Crystals of space group P4/mmm that contain cobalt: calculated minimum optical phonon frequency, maximum zone-centre phonon frequency without LO shift, density and volume per atom

We consider 10 crystals of space group P4/mmm that contain cobalt. Their minimum optical phonon frequency, maximum zone-centre phonon frequency without LO shift, density and volume per atom were calculated at the MEAM level with LAMMPS and are listed in the table.

| crystal | min. optical phonon at Γ (cm⁻¹) | max. phonon at Γ, no LO shift (cm⁻¹) | density (g/cm³) | volume per atom (Å³) |
|---|---|---|---|---|
| MnCo3 | 190 | 248.45 | 8.60 | 11.191 |
| Fe3Co | 215 | 294.23 | 8.06 | 11.663 |
| FeCo6Ni7 | 65 | 299.84 | 8.70 | 11.188 |
| Fe2Co3Ni5 | 88 | 297.32 | 8.54 | 11.316 |
| MnFe6Co | 105 | 285.31 | 7.94 | 11.734 |
| Mn3Co2Ni | 128 | 281.31 | 8.25 | 11.454 |
| Fe3CoNi2 | 86 | 270.05 | 8.30 | 11.470 |
| Fe7Co4Ni3 | 67 | 282.93 | 8.22 | 11.579 |
| CrFe2CoNi8 | 102 | 299.57 | 8.55 | 11.196 |
| MnFeCo2 | 197 | 283.32 | 8.27 | 11.485 |

- The highest density in the table belongs to FeCo6Ni7 (8.70 g/cm³), and the lowest to MnFe6Co (7.94 g/cm³).
- As a rule, though not without exceptions, the crystals with the larger volumes per atom show the lower densities.
- An example that departs from the trend is Fe3CoNi2. Its volume per atom of 11.470 Å³ lies above the 11.454 Å³ of Mn3Co2Ni, yet its density is higher: 8.30 g/cm³ against 8.25 g/cm³.
- Density follows directly from two quantities, the mean atomic mass and the volume per atom, as their ratio. If the mass is given in u and the volume in Å³, a factor of 1.6605 converts the result to g/cm³.